### Surface energy, work function and band gap across films with (11-20) faces

Here we collect 8 films with (11-20) faces. For each, the surface energy, work function and band gap were calculated with PBE, using VASP 6.6.1.

```
crystal          crystal structure    film  surface energy (J/m²)  work function (eV)  band gap (eV)
HfTiH4(11-20)                 R-3m   4.9 Å                    1.6                 3.2            0.0
ZrHf(11-20)                WC type   9.7 Å                    1.7                 3.1            0.0
AlCu(11-20)                   R-3m   4.2 Å                    1.2                 4.5            0.0
InAg3(11-20)                 P-6m2   6.1 Å                    0.6                 4.1            0.0
Nb2WCN2(11-20)                P3m1   4.4 Å                    3.0                 4.0            0.0
ZnCd(11-20)                WC type   8.7 Å                    0.4                 3.9            0.0
CoNi2Si6(11-20)              P-3m1   7.6 Å                    1.3                 4.9            0.0
Ti2PBr(11-20)                P-6m2  10.1 Å                    1.1                 3.6            0.0
```

Nb2WCN2(11-20) has the highest surface energy of the table, 3.0 J/m². At the other end is ZnCd(11-20), with 0.4 J/m². We find no clear connection between the surface energy and the work function in these crystals.